### Table of density of states near the Fermi level, maximum shift of a host atom and outward shift of the neighbours for aluminium vacancies in crystals that contain aluminium

Calculations with PBEsol in Quantum ESPRESSO gave the density of states near the Fermi level, maximum shift of a host atom and outward shift of the neighbours of 10 aluminium vacancies in crystals that contain aluminium, which are listed in the table.

| crystal | crystal structure | defect | DOS within 0.4 eV of the Fermi level (states/eV per atom) | max. shift of a host atom (Å) | mean outward shift of neighbours (Å) |
|---|---|---|---|---|---|
| Al2Cu | antifluorite | Al vacancy, cell of 23 atoms | 0.334 | 0.03 | 0.023 |
| AlMo3 | Pm-3n | Al vacancy, cell of 31 atoms | 0.458 | 0.05 | −0.048 |
| ZrAl2 | P6_3/mmc | Al vacancy (site 2 of 2), cell of 35 atoms | 0.509 | 0.20 | −0.182 |
| TiNb2AlC2 | P3m1 | Al vacancy (next to 6 Al, 3 Nb and 3 Ti), cell of 47 atoms | 0.435 | 0.08 | −0.013 |
| ScAl2 | cubic Laves | Al vacancy, cell of 23 atoms | 0.706 | 0.12 | −0.106 |
| Ta2AlC | P6_3/mmc | Al vacancy, cell of 31 atoms | 0.393 | 0.07 | −0.014 |
| AlCu3 | Pmmn | Al vacancy, cell of 31 atoms | 0.311 | 0.05 | −0.031 |
| AlRu | CsCl type | Al vacancy, cell of 31 atoms | 0.847 | 0.07 | −0.071 |
| Ti2Al5 | R-3m | Al vacancy (site 3 of 3), cell of 27 atoms | 0.681 | 0.08 | −0.039 |
| Al4CuRu | R-3m | Al vacancy (10-fold site), cell of 23 atoms | 0.441 | 0.34 | −0.061 |

A larger outward shift of the neighbours tended to go with a lower density of states near the Fermi level in this table. Not every pair followed it. The Al vacancy in TiNb2AlC2 had a larger outward shift of the neighbours than the Al vacancy in AlCu3 (−0.013 Å against −0.031 Å), but a density of states near the Fermi level of 0.435 states/eV per atom, which was higher than the 0.311 states/eV per atom of the Al vacancy in AlCu3.

Another exception was found for the Al vacancy in AlRu, which had a larger outward shift of the neighbours than the Al vacancy in ZrAl2 (−0.071 Å and −0.182 Å) but a density of states near the Fermi level that was higher (0.847 states/eV per atom and 0.509 states/eV per atom). Of the crystals in the table, 3 contain copper. Their mean density of states near the Fermi level was 0.362 states/eV per atom, against 0.576 states/eV per atom for the others.